# Mean nearest-neighbour distance and effective hole mass in a set of crystals of space group R3m

The table lists 16 crystals of space group R3m. For each, it gives the mean nearest-neighbour distance and effective hole mass. All values were calculated with PBE in the unnamed plane-wave code.

| crystal | mean nearest-neighbour distance (Å) | hole mass (mₑ) |
|---|---|---|
| Zn2Al2CdO6 | 1.9649 | 1.3 |
| Zn2In2CdO6 | 2.0675 | 1.2 |
| Zn2Ga2CdO6 | 1.9967 | 1.0 |
| Na3SbSe3S | 2.6181 | 0.8 |
| Sc3AlGaN5 | 2.1755 | 0.7 |
| Si7SnC8 | 1.9034 | 0.6 |
| CaMg2HgSe4 | 2.8305 | 0.5 |
| YSc2In2N5 | 2.3119 | 0.4 |
| Al5AsP4 | 2.3917 | 0.4 |
| Be3CdTe2S2 | 2.3231 | 0.4 |
| Ga4InP5 | 2.3969 | 0.2 |
| Ga3InP4 | 2.4015 | 0.2 |
| Zn2Cd2Te3Se | 2.6814 | 0.2 |
| Si9Ge5 | 2.3914 | 0.2 |
| Al3GaInAs5 | 2.4948 | 0.1 |
| SnPb4Te2Se3 | 3.1186 | 0.1 |

- There is an inverse trend here. Where the effective hole mass is larger, the mean nearest-neighbour distance is mostly smaller.
- An exception is CaMg2HgSe4 compared with Si9Ge5. Its effective hole mass is larger: 0.5 mₑ versus 0.2 mₑ. Its mean nearest-neighbour distance is larger: 2.8305 Å versus 2.3914 Å.
- Na3SbSe3S and YSc2In2N5 likewise go against the tendency. The effective hole mass of Na3SbSe3S is 0.8 mₑ, and that of YSc2In2N5 is 0.4 mₑ. The larger effective hole mass belongs to Na3SbSe3S. Even so, Na3SbSe3S has the larger mean nearest-neighbour distance. Its value is 2.6181 Å, compared with 2.3119 Å for YSc2In2N5.
- Split the table into two groups. The 3 crystals that contain oxygen have a mean effective hole mass of 1.2 mₑ. The rest average 0.4 mₑ.
- Here the effective hole mass goes up and down: Zn2Al2CdO6 1.3 mₑ, Zn2Ga2CdO6 1.0 mₑ, Zn2In2CdO6 1.2 mₑ. The only change is one element, going down its group.